I ran PBE calculations in GPAW for 15 crystals of space group Pnma. The table gives their net spin moments per atom. The structures were not relaxed with the method used here. That step was done with PBEsol. The mean atomic mass is not a result of the calculations. It follows from the formula.

| crystal | mean atomic mass (u) | net moment per atom (μB) |
|---|---|---|
| CrNiO4 | 29.1 | 0.333 |
| Co2Ge | 63.5 | 0.288 |
| FeAs | 65.4 | 0.000 |
| FeP | 43.4 | 0.000 |
| FeB | 33.3 | 0.561 |
| MnS2 | 39.7 | 0.858 |
| MnAs | 64.9 | 0.810 |
| MnO2 | 29.0 | 1.000 |
| MnCoSi | 47.3 | 1.067 |
| MnIrSi | 91.7 | 1.111 |
| MnCoP | 48.3 | 0.955 |
| FeCoP | 48.6 | 0.637 |
| CrCoO4 | 29.2 | 0.132 |
| InNiBr3 | 82.6 | 0.399 |
| MnPd2 | 89.3 | 0.000 |

Averaged over the 7 crystals that contain manganese, the net spin moment per atom is 0.829 μB. For the rest it is 0.294 μB. There is no clear link between net spin moment per atom and mean atomic mass among these crystals.